The table lists outward shift of the neighbours, maximum gap near the Fermi level and defect formation energy for 10 oxygen vacancies, calculated with r2SCAN+D3(BJ) in the unnamed code.

```
crystal    crystal structure                                     defect  mean outward shift of neighbours (Å)  max. gap near the Fermi level (eV)  defect formation energy (eV)
Y2O3                    Ia-3                O vacancy, cell of 39 atoms                                   0.0                                 3.2                          7.12
Si3SnO8                 Immm  O vacancy (site 2 of 3), cell of 47 atoms                                   0.1                                 3.2                          6.93
BaY2O4                spinel                O vacancy, cell of 27 atoms                                   0.1                                 2.8                          6.77
MgSnO2                    Pm  O vacancy (site 4 of 6), cell of 23 atoms                                   0.0                                 1.0                          6.50
NaLiNb2O6                 R3  O vacancy (3-fold site), cell of 39 atoms                                   0.1                                 3.1                          6.40
GaBiO3                   R3c                O vacancy, cell of 29 atoms                                  -0.1                                 2.0                          4.56
SnPbO3                  Cmcm  O vacancy (site 2 of 2), cell of 29 atoms                                   0.0                                 1.5                          4.29
Cu2SO4                  Fddd                O vacancy, cell of 27 atoms                                  -0.3                                 1.4                          2.86
Cu2O                   Pn-3m                O vacancy, cell of 23 atoms                                  -0.3                                 1.2                          2.43
GeO2                P4_2/mnm                O vacancy, cell of 47 atoms                                   0.0                                 2.3                          2.40
```

In most cases, the outward shift of the neighbours increases as the maximum gap near the Fermi level does. An exception: the maximum gap near the Fermi level of the O vacancy in Y2O3 is larger than that of the O vacancy in BaY2O4 (3.2 eV against 2.8 eV), whereas its outward shift of the neighbours is smaller (0.0 Å against 0.1 Å). Likewise, the O vacancy in GaBiO3 combines a larger maximum gap near the Fermi level than the O vacancy in MgSnO2 (2.0 eV versus 1.0 eV) with a smaller outward shift of the neighbours (-0.1 Å versus 0.0 Å).

All defects are neutral. Their energies refer to exchange of atoms with the pure elements.